For 8 crystals with the zinc-blende structure, the band gaps were calculated with VASP 6.6.1 at the RPBE level and are given in the table. The crystal structures had been relaxed with PBEsol before these calculations. Unlike the other columns, the mean atomic mass is not calculated but taken from the formula. Calculations with RPBE usually underestimate band gaps compared with measured values.

```
crystal  mean atomic mass (u)  band gap (eV)
SiC                      20.0          1.369
GaAs                     72.3          0.501
InAs                     94.9          0.000
AlAs                     51.0          1.537
SiGe                     50.4          0.641
BN                       12.4          4.494
AlSb                     74.4          1.295
GaBi                    139.4          0.000
```

For AlAs 1.537 eV, GaAs 0.501 eV, InAs 0.000 eV, where only one element changes down its group, the band gap becomes smaller at every step. A higher mean atomic mass usually goes together with a smaller band gap in this table. This does not hold for AlAs and SiC: AlAs has the higher mean atomic mass of the two, 51.0 u compared with 20.0 u, while its band gap of 1.537 eV is larger than the 1.369 eV of SiC.